Let us work through a set of 16 crystals that contain cobalt. Their volume per atom and density were calculated with UPET at the PET-OMat-S level and are listed below.

```
crystal      structure  volume per atom (Å³)  density (g/cm³)
ThCoPb           P-62m                 22.27           12.381
Sc2Co           I4/mcm                 18.71            4.402
CoNi2WSi8         P4mm                 13.75            5.884
GdCoNi4           Cmmm                 13.71            9.105
CoPd              P3m1                 13.32           10.304
Al6Co2NiIr3      P-3m1                 12.88            9.829
Mn4Co2SiSn       P-4m2                 12.27            8.192
AlGaCo2         P4/mmm                 11.77            7.566
Co5Pd            P-6m2                 11.72            9.469
ZnCo3NiCu3       P-6m2                 11.53            8.849
Co3W          P6_3/mmc                 11.52           12.993
Co7W              Pmm2                 11.42           10.838
Fe3CoNi7Pd        Pmm2                 11.41            9.019
Co3Si2Ge          Cmmm                 11.38            7.432
CoNi7Si3Ge          Pm                 11.15            7.777
Mn3Fe2Co3         Pmmm                 10.92            8.618
```

In this set of crystals, knowing the density tells us little about the volume per atom. To get the density, divide the mean atomic mass (in u) by the volume per atom (in Å³) and multiply by 1.6605. The result is in g/cm³. The density ranges from 4.402 g/cm³ for Sc2Co up to 12.993 g/cm³ for Co3W. Splitting the table helps here. The 4 crystals that contain silicon average 7.321 g/cm³ in density, while the rest average 9.448 g/cm³.